## Calculated density of states near the Fermi level and Fermi velocity for crystals of the CsCl type

The table lists density of states near the Fermi level and Fermi velocity for 7 crystals of the CsCl type, all calculated with WC in GPAW 26.7.0. The crystal structures used here come from relaxations done with r2SCAN.

| crystal | DOS within 0.2 eV of the Fermi level (states/eV per atom) | mean Fermi velocity (×10⁵ m/s) |
|---|---|---|
| TiFe | 0.301 | 3.970 |
| FeSi | 0.341 | 1.783 |
| LuAu | 0.483 | 7.233 |
| CaHg | 0.607 | 7.500 |
| YAg | 0.649 | 5.448 |
| TiPt | 1.396 | 3.962 |
| TiMo | 1.765 | 4.176 |

Range of density of states near the Fermi level: from 0.301 states/eV per atom for TiFe up to 1.765 states/eV per atom for TiMo. In this table the density of states near the Fermi level and the Fermi velocity show no clear relation. For the 3 entries that contain titanium, the mean density of states near the Fermi level comes to 1.154 states/eV per atom, against 0.520 states/eV per atom for the others.